Below are band gap and ionisation energy of 6 films that contain bromine. All values come from PBEsol calculations in ABINIT.

| crystal | crystal structure | film | band gap (eV) | ionisation energy (eV) |
|---|---|---|---|---|
| LiBr(10-10) | wurtzite | 3.6 Å | 5.4 | 7.2 |
| CsSrBr3(100) | Pnma | 8.4 Å | 4.2 | 6.6 |
| NaBr(110) | rock salt | 4.2 Å | 3.9 | 6.2 |
| RbBr(110) | rock salt | 19.4 Å | 3.8 | 5.5 |
| Sr2MgH5Br(10-10) | – | 9 Å, Br at the surface | 2.0 | 4.5 |
| RbTiPBr2(11-20) | P-6m2 | 4.2 Å | 0.6 | 3.5 |

LiBr(10-10) has the highest ionisation energy in the table, 7.2 eV. The lowest ionisation energy, 3.5 eV, belongs to RbTiPBr2(11-20). Ordered by band gap, the crystals fall in exactly the same sequence as ordered by ionisation energy, without exception.